### The longitudinal speed of sound, minimum optical phonon frequency and Poisson's ratio of crystals of space group F-43m that contain oxygen

We consider here 7 crystals of space group F-43m that contain oxygen, whose longitudinal speed of sound, minimum optical phonon frequency and Poisson's ratio were computed with PBE in the unnamed code and are listed in the table that follows.

```
crystal     longitudinal speed of sound (km/s)  min. optical phonon at Γ (cm⁻¹)  Poisson's ratio
CsLiWO4                                    3.4                              −66           0.3300
CsLiMoO4                                   3.8                              −65           0.3345
CsLiCrO4                                   4.1                              −37           0.3381
BaNaTiBiO6                                 6.0                             −104           0.2883
HfSiO4                                     6.5                               49           0.4036
BaSrHfTiO6                                 6.6                              −68           0.2491
TiSiO4                                     8.9                               25           0.3919
```

- The minimum optical phonon frequency is highest for HfSiO4, with 49 cm⁻¹, and lowest for BaNaTiBiO6, with −104 cm⁻¹.
- The Poisson's ratio and the minimum optical phonon frequency broadly rise together: where the one is higher, the other is usually higher as well.
- Compare BaNaTiBiO6 with BaSrHfTiO6. With 0.2883 against 0.2491, BaNaTiBiO6 has a higher Poisson's ratio, yet its minimum optical phonon frequency of −104 cm⁻¹ is lower than the −68 cm⁻¹ of BaSrHfTiO6.

Where a phonon frequency in the table is negative, it stands for an imaginary frequency. Such a frequency means that the crystal is not stable in the structure considered.